### Work function, density of states near the Fermi level and mean nearest-neighbour distance across a set of films that contain titanium

We calculated the work function, density of states near the Fermi level and mean nearest-neighbour distance of 14 films that contain titanium with PBE, using VASP 6.6.1. The results are shown in the table below.

| crystal | crystal structure | film | work function (eV) | DOS within 0.2 eV of the Fermi level (states/eV per atom) | mean nearest-neighbour distance (Å) |
|---|---|---|---|---|---|
| Ti2AlGa(110) | P4/mmm | 4.0 Å | 4.0 | 2.16 | 2.76 |
| TiCu(11-20) | – | 8 Å, Ti at the surface | 3.2 | 1.21 | 2.48 |
| Ti3Co2Mo(110) | Fmm2 | 4.3 Å | 3.6 | 1.21 | 2.34 |
| TiMoN(100) | I-4m2 | 6.4 Å | 3.9 | 0.88 | 2.04 |
| TiRu(110) | CsCl type | 6.5 Å | 4.6 | 0.76 | 2.62 |
| TiTaRu2(110) | – | 9 Å, Ru at the surface | 4.6 | 0.73 | 2.63 |
| Hf2TiNbSi4(100) | – | 7 Å, Nb at the surface | 3.9 | 0.67 | 2.50 |
| TiS(10-10) | NiAs type | 5.6 Å | 3.9 | 0.65 | 2.43 |
| TiMoSi4(110) | F222 | 6.1 Å | 4.2 | 0.62 | 2.45 |
| Ti2CN(10-10) | P-3m1 | 10.4 Å | 3.0 | 0.58 | 2.10 |
| TiSi2(010) | Fddd | 10.3 Å | 4.6 | 0.54 | 2.52 |
| ZrTiN2(110) | P4/mmm | 8.9 Å | 2.3 | 0.50 | 2.13 |
| TiGe2(100) | Fddd | 5.1 Å | 4.6 | 0.50 | 2.45 |
| TiPtSi2(100) | Pmn2_1 | 8.1 Å | 4.4 | 0.50 | 2.51 |

We can split the table into two groups. The 3 crystals that contain nitrogen have an average work function of 3.1 eV, and the other crystals average 4.1 eV. Comparing any two crystals in the table, the one with the larger work function will usually have the larger mean nearest-neighbour distance too. This is a general pattern rather than a rule without exceptions. One exception is given by TiGe2(100) and Ti2AlGa(110), with values of work function of 4.6 eV and 4.0 eV and values of mean nearest-neighbour distance of 2.45 Å and 2.76 Å. Here the crystal with the larger work function, TiGe2(100), has the smaller mean nearest-neighbour distance.